# Calculated band gaps of crystals that contain bromine

For this exercise, the band gaps of 10 crystals that contain bromine were calculated with RPBE, using GPAW, and collected in the table below. The calculations started from structures that had been relaxed with r2SCAN. We obtained the mean atomic mass from the formula of each crystal, not from the calculations.

```
crystal                     mean atomic mass (u)  band gap (eV)
SrBr2 (rutile)                              82.5            4.8
CsCaBr3 (cubic perovskite)                  82.5            4.7
CaBr2 (rutile)                              66.6            4.6
CsCaBr3 (P6_3/mmc)                          82.5            4.4
CsCdBr3 (P6_3/mmc)                          97.0            3.1
PbBr2 (rutile)                             122.3            2.6
SnBr2 (rutile)                              92.8            1.6
CsPbI2Br (P4/mmm)                          134.8            1.4
CsGeI2Br (P4/mmm)                          107.8            0.5
CsSnI2Br (P4/mmm)                          117.1            0.4
```

When the crystals were compared by mean atomic mass and by band gap, a higher mean atomic mass was mostly matched by a smaller band gap. For SrBr2 compared with CaBr2, the tendency was reversed. The mean atomic mass was 82.5 u against 66.6 u, while the band gap was 4.8 eV against 4.6 eV, so SrBr2 had the higher mean atomic mass and still the larger band gap. The values CsGeI2Br 0.5 eV, CsSnI2Br 0.4 eV, CsPbI2Br 1.4 eV showed that the band gap did not simply rise or fall as one element was taken further down its group.

Calculations of this kind did not show whether all of these crystals can be made, and some of them exist only on paper.